## Band gaps for a set of crystals of three elements

The table lists the band gaps of 7 crystals of three elements, calculated with PBEsol+D3(BJ) in Quantum ESPRESSO. Structural relaxation was carried out earlier with a separate method, PBEsol. Unlike the other columns, the mean atomic mass was not calculated but taken from the formula.

| crystal | structure | mean atomic mass (u) | band gap (eV) |
|---|---|---|---|
| LiAsO3 | R-3 | 26 | 3.65 |
| SnSiO4 | P2_1 | 35 | 3.13 |
| La2Se2O | P2_1/c | 90 | 2.03 |
| MgSiAs2 | Pna2_1 | 51 | 1.34 |
| Hg2TeSe | R3m | 152 | 0.00 |
| CuAuSn2 | P-3m1 | 124 | 0.00 |
| Hg2AsI | R3m | 151 | 0.00 |

The mean atomic mass mostly decreases as the band gap increases, so a larger band gap usually means a lower mean atomic mass. La2Se2O and MgSiAs2 run against this tendency. La2Se2O has the larger band gap of the two (2.03 eV against 1.34 eV), yet its mean atomic mass is higher (90 u against 51 u). The mean band gap is 2.94 eV among the 3 crystals that contain oxygen and 0.34 eV among the others.